# Calculated band gaps of crystals that contain indium

This table gives the band gaps of 10 crystals that contain indium. The values come from rSCAN calculations run in VASP. Before these calculations, all structures were relaxed with r2SCAN. The mean atomic mass is not a result of the calculations. It follows from the formula.

\begin{tabular}{lrrr}
\hline
crystal & structure & mean atomic mass (u) & band gap (eV) \\
\hline
In3AsP2 & Imm2 & 80.22 & 0.6 \\
Al3InSbAs3 & Cm & 67.79 & 1.2 \\
AlInAg2Te4 & I-4 & 108.49 & 1.0 \\
InAg3Au & R3m & 127.08 & 0.0 \\
In3Sb2As & I-4m2 & 110.48 & 0.0 \\
Ga3InSbAs3 & Cm & 83.81 & 0.3 \\
InGe2SbTe5 & Cm & 113.32 & 0.2 \\
In3AsP2 & Pmm2 & 80.22 & 0.6 \\
InCl & Cmcm & 75.13 & 1.4 \\
In6Sb2P3N & P3m1 & 86.61 & 0.0 \\
\hline
\end{tabular}

In most cases, the crystal with the larger band gap has the lower mean atomic mass. Some pairs break this pattern. AlInAg2Te4 and Ga3InSbAs3 go against this tendency. AlInAg2Te4 has the larger band gap of the two (1.0 eV against 0.3 eV). Yet its mean atomic mass is higher (108.49 u against 83.81 u).